The table below lists the shear modulus and elastic constant C11 of 11 crystals of three elements, all calculated with SevenNet-l3i5 in SevenNet.

\begin{tabular}{lrr}
\hline
crystal & shear modulus (GPa) & C11 (GPa) \\
\hline
Ta2MoN3 (P-6m2) & 126.2 & 523 \\
AlRu2Mo (Heusler) & 63.5 & 307 \\
ZrAlIr4 (F-43m) & 55.8 & 304 \\
MnAlNi (P6\_3/mmc) & 60.7 & 303 \\
MgGeO2 (R-3m) & 57.3 & 243 \\
GaNO4 (P3\_221) & 31.5 & 103 \\
Mg2TeS (P4/mmm) & 31.0 & 99 \\
GePb2S3 (P-3m1) & 29.5 & 95 \\
KPbF3 (cubic perovskite) & 16.2 & 92 \\
In3CuAu2 (P-3m1) & 11.5 & 75 \\
Hg6Sb3As (R-3m) & 3.5 & 38 \\
\hline
\end{tabular}

Looking down the elastic constant C11 column, the largest value belongs to Ta2MoN3 (523 GPa) and the smallest to Hg6Sb3As (38 GPa). If you sort the crystals by elastic constant C11, the shear modulus generally climbs along with it, if not at every single step. Not all crystals follow this pattern. The elastic constant C11 is higher for ZrAlIr4 (304 GPa) than for MnAlNi (303 GPa), whereas the shear modulus of ZrAlIr4 (55.8 GPa) is lower than that of MnAlNi (60.7 GPa).